Using SIESTA with optB88-vdW, elastic constant C11, Fermi velocity and formation energy were computed for 11 crystals of two elements, and these values make up the table below.

| crystal | C11 (GPa) | mean Fermi velocity (×10⁵ m/s) | formation energy (eV/atom) |
|---|---|---|---|
| HfN (rock salt) | 594.93 | 10.77 | −2.133 |
| ZrN (rock salt) | 522.99 | 10.03 | −2.189 |
| WP (WC type) | 352.82 | 6.50 | −0.348 |
| TiPt3 (Cu3Au type) | 336.84 | 2.51 | −0.876 |
| MoP (WC type) | 323.75 | 5.88 | −0.618 |
| CoSi2 (fluorite) | 217.72 | 7.30 | −0.359 |
| LaAg (CsCl type) | 74.69 | 4.47 | −0.279 |
| LaIn (CsCl type) | 61.40 | 3.35 | −0.511 |
| LaCd (CsCl type) | 61.28 | 3.33 | −0.343 |
| SrSi2 (I4/mmm) | 48.39 | 5.03 | −0.063 |
| SrGe2 (I4/mmm) | 44.76 | 4.74 | −0.352 |

At the top of the range stands HfN, with an elastic constant C11 of 594.93 GPa. At the bottom stands SrGe2, with 44.76 GPa. As a rule, though not without exceptions, a higher elastic constant C11 goes with a lower formation energy in this table. Compare WP with LaIn. With 352.82 GPa against 61.40 GPa, WP has the higher elastic constant C11, and still its formation energy is higher: −0.348 eV/atom against −0.511 eV/atom. Among the crystals, 3 contain lanthanum. Their mean elastic constant C11 is 65.79 GPa, while that of the others is 305.27 GPa.